We calculate the mean nearest-neighbour distances of 6 crystals that contain arsenic. We use PBE and run the calculations in Quantum ESPRESSO. The table below shows the results. We list the mean atomic mass for comparison. It comes from the formula, not from the calculations.

| crystal | structure | mean atomic mass (u) | mean nearest-neighbour distance (Å) |
|---|---|---|---|
| GaBAs2 | R3m | 57.6 | 2.1965 |
| Cu2AuAsSe4 | P-42m | 89.4 | 2.4531 |
| HfSiGe3SnAs8 | Pm | 81.6 | 2.4788 |
| AlInAs2 | R3m | 72.9 | 2.5276 |
| Al2AsP | Pmmm | 40.0 | 2.5480 |
| AlGa3Sb2As2 | R3m | 78.7 | 2.5519 |

GaBAs2 shows the smallest mean nearest-neighbour distance, 2.1965 Å. AlGa3Sb2As2 shows the largest, 2.5519 Å. We find no clear link between the mean nearest-neighbour distance and the mean atomic mass in these crystals. A similar mean nearest-neighbour distance does not mean a similar mean atomic mass. Al2AsP has 2.5480 Å and AlGa3Sb2As2 has 2.5519 Å, but the mean atomic mass is 40.0 u for Al2AsP and 78.7 u for AlGa3Sb2As2.